## Computed band gap and ionisation energy of sheets that contain molybdenum

The table below lists the band gap and ionisation energy of 13 sheets that contain molybdenum. All values were calculated with rev-vdW-DF2 in Quantum ESPRESSO.

| crystal | form | band gap (eV) | ionisation energy (eV) |
|---|---|---|---|
| MoSnO5 | single layer | 2.5 | 8.4 |
| WMoTe2Se2 | single layer | 1.3 | 5.1 |
| WMoBr4O4 | 2 layers | 0.9 | 6.9 |
| WMoTe4 | 3 layers | 0.9 | 5.0 |
| MoSe2 | turned 180°, Se over Mo | 1.2 | 5.4 |
| MoTe2 | turned 180°, Te over a hollow | 1.1 | 5.1 |
| WMoSe4 | single layer | 1.5 | 5.4 |
| MoO3 | 3 layers | 1.7 | 8.7 |
| Hg2MoO4 | 2 layers | 2.0 | 7.1 |
| MoS2 | 3 layers | 1.1 | 5.6 |
| CdMoTeO6 | single layer | 3.2 | 8.2 |
| MoSiH4N2 | 2 layers | 1.7 | 6.5 |
| WMoS4 | single layer | 1.8 | 6.0 |

Crystals with a larger band gap tended to have a higher ionisation energy as well. An exception to this was WMoTe2Se2: its band gap (1.3 eV) was larger than that of WMoBr4O4 (0.9 eV), but its ionisation energy (5.1 eV) was lower than that of WMoBr4O4 (6.9 eV).